### Values of density of states near the Fermi level and mean nearest-neighbour distance for crystals of two elements

The table below holds the density of states near the Fermi level and mean nearest-neighbour distance of 9 crystals of two elements. All values were calculated with r2SCAN+D3(BJ)-ATM in the unnamed code.

```
crystal,DOS within 0.2 eV of the Fermi level (states/eV per atom),mean nearest-neighbour distance (Å)
V3Ge (Pm-3n),1.4,2.430
AlPd7 (Fm-3m),1.3,2.742
V8Au (I4/mmm),0.9,2.532
RuO2 (rutile),0.5,1.932
SrB2 (P6/mmm),0.4,2.240
W2N3 (P6_3/mmc),0.4,2.046
LiAl3 (Cu3Au type),0.3,2.814
AlCu7 (Fm-3m),0.2,2.544
BeAu (P2_13),0.2,2.494
```

The values of mean nearest-neighbour distance and density of states near the Fermi level in the table appear unrelated. The mean nearest-neighbour distance ranges from 1.932 Å for RuO2 to 2.814 Å for LiAl3. V8Au and AlCu7 have nearly the same mean nearest-neighbour distance, 2.532 Å and 2.544 Å, but clearly different values of density of states near the Fermi level, 0.9 states/eV per atom and 0.2 states/eV per atom.